## Films with (010) faces: density of states near the Fermi level, work function and surface energy

For 7 films with (010) faces, the density of states near the Fermi level, work function and surface energy shown below come from calculations with PBE, run in VASP 6.6.1.

```
crystal         crystal structure   film  DOS within 0.2 eV of the Fermi level (states/eV per atom)  work function (eV)  surface energy (J/m²)
RbRu2Ge2(010)                Fddd  5.3 Å                                                      1.027                3.02                  0.986
Al2Ni3Sb2(010)                 Cm  3.9 Å                                                      0.680                4.47                  1.113
Ti2TaC3(010)                 Immm  8.8 Å                                                      0.233                3.95                  1.558
AgW2(010)                    Fmmm  4.4 Å                                                      0.735                4.43                  1.811
NbMn(010)                    Cmmm  6.8 Å                                                      0.984                4.32                  1.888
CoNiB2(010)                Pmc2_1  7.8 Å                                                      0.593                5.00                  2.281
TaMo4(010)                   Fmmm  4.5 Å                                                      1.096                4.52                  2.633
```

Looking at surface energy alone, TaMo4(010) leads with 2.633 J/m², and RbRu2Ge2(010) trails with 0.986 J/m². As a rule, surface energy and work function rise together in this table. Not every pair fits. With a surface energy of 1.888 J/m², NbMn(010) is ahead of Al2Ni3Sb2(010) at 1.113 J/m², but its work function of 4.32 eV is smaller than the 4.47 eV of Al2Ni3Sb2(010).